The table below lists the elastic constant C13, elastic constant C12 and lattice parameter a of 6 crystals of space group I-42m that contain lead, as calculated with PET-MAD-S 1.6 in UPET.

```
crystal     C13 (GPa)  C12 (GPa)  a (Å)
Cu2HgPbS4        57.5      56.27  5.601
BeAg2PbS4        49.0      53.44  5.372
Si7Pb            54.1      52.92  5.628
Cu2HgPbTe4       39.5      38.08  6.302
Li2HgPbTe4       21.7      26.33  6.493
Na2SrPbS4        19.1      11.13  7.353
```

Crystals with a larger lattice parameter a mostly have a lower elastic constant C12. The tendency has exceptions. One is Cu2HgPbS4, which has a larger lattice parameter a than BeAg2PbS4 (5.601 Å against 5.372 Å) but an elastic constant C12 of 56.27 GPa, higher than the 53.44 GPa of BeAg2PbS4. Calculations of this kind do not show whether all of these crystals can actually be made, and some of them exist only on paper.